The values in the following table, the density of states near the Fermi level, energy above the bulk and work function of 9 sheets that contain molybdenum, were obtained from PBE+D3(BJ) calculations in GPAW.

```
crystal	form	DOS within 0.2 eV of the Fermi level (states/eV per atom)	energy above the bulk (J/m²)	work function (eV)
WMo3Te7Se	single layer	0.286	0.59	4.38
MoTe2	2 layers	0.312	0.62	4.45
NbWMo2S8	2 layers	0.328	0.62	5.87
TaWMoS6	single layer	0.358	0.59	5.76
HfMoS4	2 layers	0.519	0.53	6.18
VMoS4	2 layers	0.543	0.60	5.97
ZrMoSe4	2 layers	0.553	0.59	5.64
MoSO	2 layers	0.557	0.60	5.16
TiMoSe4	3 layers	0.561	0.60	5.57
```

The largest work function belongs to HfMoS4 (6.18 eV) and the smallest to WMo3Te7Se (4.38 eV). The work function does not follow the energy above the bulk in any clear way here.